**Calculated minimum direct gap and ionisation energy for films with (110) faces**

The table below covers 15 films with (110) faces and gives the minimum direct gap and ionisation energy of each. PBEsol calculations in GPAW supply every value. All structures use geometries that r2SCAN relaxed beforehand.

| crystal | crystal structure | film | minimum direct gap (eV) | ionisation energy (eV) |
|---|---|---|---|---|
| HfSnO4(110) | I4_1md | 7.2 Å | 2.2 | 7.80 |
| Li3ICl2(110) | I4/mmm | 5.5 Å | 5.5 | 6.61 |
| LiCl(110) | rock salt | 14.3 Å | 5.2 | 6.44 |
| AlN(110) | zinc blende | 9.3 Å | 2.9 | 5.68 |
| LiInO2(110) | I4_1/amd | 7.7 Å | 1.5 | 5.23 |
| ZnTe(110) | zinc blende | 13.1 Å | 1.6 | 5.19 |
| CaC2(110) | I4/mmm | 16.2 Å | 1.5 | 4.98 |
| SrMgSe2(110) | P4/mmm | 5.9 Å | 1.4 | 4.87 |
| GaAs(110) | zinc blende | 14.3 Å | 1.0 | 4.86 |
| Pb2SeS(110) | P4/mmm | 6.0 Å | 1.5 | 4.49 |
| InSb(110) | zinc blende | 11.7 Å | 0.6 | 4.45 |
| Na2Se(110) | antifluorite | 4.8 Å | 2.2 | 4.39 |
| TiRhAs(110) | half-Heusler | 4.1 Å | 0.6 | 4.26 |
| TiRuTe(110) | half-Heusler | 8.6 Å | 0.3 | 4.13 |
| BiAsSe(110) | Pnma | 5.2 Å | 1.1 | 4.12 |

- A larger minimum direct gap generally goes with a higher ionisation energy in this table.
- Compare Na2Se(110) with SrMgSe2(110): Na2Se(110) has a larger minimum direct gap (2.2 eV against 1.4 eV), and still its ionisation energy is lower (4.39 eV against 4.87 eV).
- BiAsSe(110) also breaks the tendency: its minimum direct gap of 1.1 eV is larger than the 0.6 eV of InSb(110), yet its ionisation energy of 4.12 eV is lower than the 4.45 eV of InSb(110).
- Li3ICl2(110) has the largest minimum direct gap in the table, at 5.5 eV, and TiRuTe(110) has the smallest, at 0.3 eV.